## Maximum gap near the Fermi level and distance to the site's neighbours of point defects in crystals that contain tellurium, calculated values

I computed the maximum gap near the Fermi level and distance to the site's neighbours for 7 point defects in crystals that contain tellurium with PBEsol, using GPAW, and collect the results in the following table.

| crystal | crystal structure | defect | max. gap near the Fermi level (eV) | mean distance to neighbours (Å) |
|---|---|---|---|---|
| GeSnTeSe | R3m | 14.3% I | 0.29 | 3.18 |
| PbTe | rock salt | Sb-doped, cell of 32 atoms | 0.39 | 3.14 |
| Zn2HgTe2Se | I-4m2 | Al-doped, cell of 30 atoms | 0.39 | 2.64 |
| WTe2 | – | 12.5% I, sheet | 0.55 | 2.78 |
| ZnTe | P6_422 | I-doped, cell of 24 atoms | 0.61 | 2.93 |
| GaTe | – | In-doped, sheet, cell of 36 atoms | 1.53 | 2.75 |
| Li2Te | antifluorite | 6.25% As | 2.17 | 2.63 |

In this table Li2Te with 6.25% As has the largest maximum gap near the Fermi level, 2.17 eV, and GeSnTeSe with 14.3% I the smallest, 0.29 eV. In most cases, the crystal with the larger distance to the site's neighbours has the smaller maximum gap near the Fermi level. The tendency does not hold for I-doped ZnTe and Al-doped Zn2HgTe2Se: although the distance to the site's neighbours of I-doped ZnTe (2.93 Å) is larger than that of Al-doped Zn2HgTe2Se (2.64 Å), the maximum gap near the Fermi level of I-doped ZnTe (0.61 eV) is larger than that of Al-doped Zn2HgTe2Se (0.39 eV). The distance to the site's neighbours is nearly the same for Al-doped Zn2HgTe2Se and Li2Te with 6.25% As (2.64 Å and 2.63 Å), yet their maximum gaps near the Fermi level differ clearly: 0.39 eV and 2.17 eV.